This report covers 9 crystals of space group Cmc2_1. Their Young's modulus, bulk modulus and volume per atom were obtained from r2SCAN calculations carried out with the unnamed code.

| crystal | Young's modulus (GPa) | bulk modulus (GPa) | volume per atom (Å³) |
|---|---|---|---|
| Sr2ZnAsP | 74 | 49.1 | 26.256 |
| Ti2N2O | 84 | 95.9 | 16.357 |
| Si2Ge3Sn | 129 | 73.5 | 23.430 |
| Ge2N2O | 157 | 85.3 | 13.801 |
| Si2N2O | 245 | 135.8 | 11.868 |
| ZrHf2AlN | 255 | 156.3 | 16.922 |
| Al2GaN3 | 314 | 206.5 | 10.727 |
| MoP2 | 326 | 181.8 | 14.756 |
| Si2SnC3 | 369 | 195.8 | 11.940 |

If you compare two crystals from the table, the one with the larger volume per atom usually has the lower bulk modulus. The tendency does not hold for ZrHf2AlN and Ge2N2O. The volume per atom of ZrHf2AlN is larger, 16.922 Å³ compared with 13.801 Å³, but its bulk modulus, 156.3 GPa, is higher than that of Ge2N2O, 85.3 GPa. Averaged over the 5 crystals that contain nitrogen, the volume per atom is 13.935 Å³. For the remaining crystals the average is 19.096 Å³.